**Crystals that contain nitrogen: density, volume per atom and minimum optical phonon frequency**

Below are density, volume per atom and minimum optical phonon frequency for 12 crystals that contain nitrogen. The values come from SevenNet-0 calculations run in SevenNet. Mean atomic masses come from the formulas, not from the calculations.

| crystal | density (g/cm³) | mean atomic mass (u) | volume per atom (Å³) | min. optical phonon at Γ (cm⁻¹) |
|---|---|---|---|---|
| AlGa5Sb5N (Cm) | 5.08 | 83 | 27.210 | -125 |
| La2PN (P4/nmm) | 5.63 | 81 | 23.806 | 18 |
| AgSnN (P6_3mc) | 7.82 | 80 | 17.036 | -42 |
| AlW2N3 (P-6m2) | 12.19 | 73 | 9.918 | -26 |
| ZrHfNbN3 (Imm2) | 9.53 | 67 | 11.748 | -69 |
| GaSbN2 (P3m1) | 5.33 | 55 | 17.096 | 56 |
| NbMo2N3 (P-6) | 8.07 | 54 | 11.210 | -85 |
| In3BN4 (P3m1) | 6.23 | 51 | 13.710 | -177 |
| CrMo5N6 (C2/m) | 8.54 | 51 | 9.973 | -88 |
| Y3Sc2GaN6 (Cm) | 5.41 | 43 | 13.050 | 47 |
| NbHN (Pmn2_1) | 6.23 | 36 | 9.584 | 114 |
| Sc5BN6 (P3m1) | 3.30 | 27 | 13.413 | -397 |

Of all entries, NbHN shows the highest minimum optical phonon frequency (114 cm⁻¹) and Sc5BN6 the lowest (-397 cm⁻¹). Sorting by volume per atom does not bring out any clear order in minimum optical phonon frequency.

The table lists imaginary phonon frequencies as negative numbers. Any such value shows that the structure is not stable in this form.